The minimum direct gap and ionisation energy of films with (001) faces

Calculated values of the minimum direct gap and ionisation energy are given below for 11 films with (001) faces. They were obtained with PBEsol, using CP2K. Relaxation of the crystal structures had been carried out with r2SCAN before the present calculations were made.

```
crystal,crystal structure,film,minimum direct gap (eV),ionisation energy (eV)
SiO2(001),C2/c,3.4 Å,4.9,8.427
BiPO4(001),Cmcm,7.2 Å,4.2,7.089
SrZrO3(001),Pnma,8.6 Å,3.5,5.761
NbAlO4(001),C2/m,12.3 Å,3.3,6.912
CaMoO4(001),I4_1/a,11.3 Å,3.3,7.566
SiGeO4(001),P-42_1m,5.6 Å,3.1,8.229
Li4PH(001),I4_1/a,6.0 Å,1.7,3.403
LuAgSe2(001),P2_12_12_1,13.4 Å,1.3,5.839
Si3Ge2(001),C2/m,"16.1 Å, H-capped",0.9,4.706
RuS2(001),Pa-3,5.6 Å,0.8,5.101
SiGe2(001),C2/c,"12.9 Å, H-capped",0.8,4.054
```

A tendency is seen for the minimum direct gap to increase with the ionisation energy: crystals with a higher ionisation energy mostly show a larger minimum direct gap. An exception is provided by SiGeO4(001) and SrZrO3(001). The ionisation energy is higher for SiGeO4(001), at 8.229 eV compared with 5.761 eV, yet the minimum direct gap of SiGeO4(001) is smaller, at 3.1 eV compared with 3.5 eV. The highest ionisation energy in the table is found for SiO2(001) (8.427 eV), and the lowest ionisation energy for Li4PH(001) (3.403 eV).